## Computed electron affinity, band gap and ionisation energy of films with (11-20) faces that contain nitrogen

The electron affinity, band gap and ionisation energy of 12 films with (11-20) faces that contain nitrogen were calculated with LDA in CP2K 2026.2 and are gathered in the table that follows. Structural relaxation was done separately, with PBEsol, prior to the calculations reported here.

```json
[
  {"crystal": "AlN(11-20)", "crystal structure": "wurtzite", "film": "6.2 Å", "electron affinity (eV)": 3.191, "band gap (eV)": 2.889, "ionisation energy (eV)": 6.08},
  {"crystal": "GaAlN2(11-20)", "crystal structure": "P3m1", "film": "7.9 Å", "electron affinity (eV)": 3.844, "band gap (eV)": 2.135, "ionisation energy (eV)": 5.98},
  {"crystal": "Ga3AlN4(11-20)", "crystal structure": "P3m1", "film": "4.7 Å", "electron affinity (eV)": 4.425, "band gap (eV)": 1.413, "ionisation energy (eV)": 5.84},
  {"crystal": "AlIn2P2N(11-20)", "crystal structure": "P3m1", "film": "3.8 Å", "electron affinity (eV)": 4.018, "band gap (eV)": 1.790, "ionisation energy (eV)": 5.81},
  {"crystal": "In2PN(11-20)", "crystal structure": "P3m1", "film": "7.6 Å", "electron affinity (eV)": 4.842, "band gap (eV)": 0.626, "ionisation energy (eV)": 5.47},
  {"crystal": "In2AsN(11-20)", "crystal structure": "R3m", "film": "3.9 Å", "electron affinity (eV)": 4.092, "band gap (eV)": 1.296, "ionisation energy (eV)": 5.39},
  {"crystal": "B2PN(11-20)", "crystal structure": "P3m1", "film": "7.2 Å", "electron affinity (eV)": 4.176, "band gap (eV)": 0.967, "ionisation energy (eV)": 5.14},
  {"crystal": "AlBSbN(11-20)", "crystal structure": "R3m", "film": "6.8 Å", "electron affinity (eV)": 4.193, "band gap (eV)": 0.333, "ionisation energy (eV)": 4.53},
  {"crystal": "ScGaN2(11-20)", "crystal structure": "R-3m", "film": "9.3 Å", "electron affinity (eV)": 3.220, "band gap (eV)": 1.164, "ionisation energy (eV)": 4.38},
  {"crystal": "NaSnN(11-20)", "crystal structure": "P6_3mc", "film": "10.0 Å", "electron affinity (eV)": 2.914, "band gap (eV)": 0.714, "ionisation energy (eV)": 3.63},
  {"crystal": "YScAlN3(11-20)", "crystal structure": "P3m1", "film": "8.0 Å", "electron affinity (eV)": 2.839, "band gap (eV)": 0.633, "ionisation energy (eV)": 3.47},
  {"crystal": "YAlN2(11-20)", "crystal structure": "R-3m", "film": "8.0 Å", "electron affinity (eV)": 2.678, "band gap (eV)": 0.735, "ionisation energy (eV)": 3.41}
]
```

No crystal here exceeds AlN(11-20) in band gap, and none falls below AlBSbN(11-20), whose value of 0.333 eV compares with 2.889 eV for AlN(11-20). On the whole, the band gap follows the ionisation energy. Where the ionisation energy is higher, the band gap is usually larger too. Not every pair follows it, however. For In2PN(11-20) the ionisation energy is 5.47 eV and for ScGaN2(11-20) it is 4.38 eV, so In2PN(11-20) has the higher ionisation energy, but its band gap of 0.626 eV is smaller than the 1.164 eV found for ScGaN2(11-20).